Computed band gaps of crystals that contain rhodium

For 8 crystals that contain rhodium, I calculated the band gaps with mBJ, using VASP. The values are collected below. These values refer to structures relaxed beforehand with PBEsol. The mean atomic mass is not a result of the calculations. It follows directly from the formula.

| crystal | structure | band gap (eV) | mean atomic mass (u) |
|---|---|---|---|
| NaRhO2 | R-3m | 2.765 | 39 |
| Rb2LiRhF6 | P-3m1 | 4.192 | 39 |
| AlCu3Rh2O6 | C2/m | 1.416 | 43 |
| KRhO2 | R-3m | 2.528 | 44 |
| CuRhO2 | R-3m | 1.198 | 50 |
| Ta2AlRhO8 | Imm2 | 2.251 | 52 |
| TaRhO4 | I4_1md | 2.248 | 58 |
| RhAgO2 | R-3m | 1.045 | 61 |

The largest band gap in the table belongs to Rb2LiRhF6 (4.192 eV), and the smallest to RhAgO2 (1.045 eV). The mean atomic mass and the band gap broadly move in opposite directions. Crystals with a higher mean atomic mass mostly have a smaller band gap. Compare Ta2AlRhO8 with AlCu3Rh2O6. The mean atomic mass is 52 u for Ta2AlRhO8 and 43 u for AlCu3Rh2O6, so it is higher for Ta2AlRhO8, yet the band gap of Ta2AlRhO8, 2.251 eV, is larger than the 1.416 eV of AlCu3Rh2O6.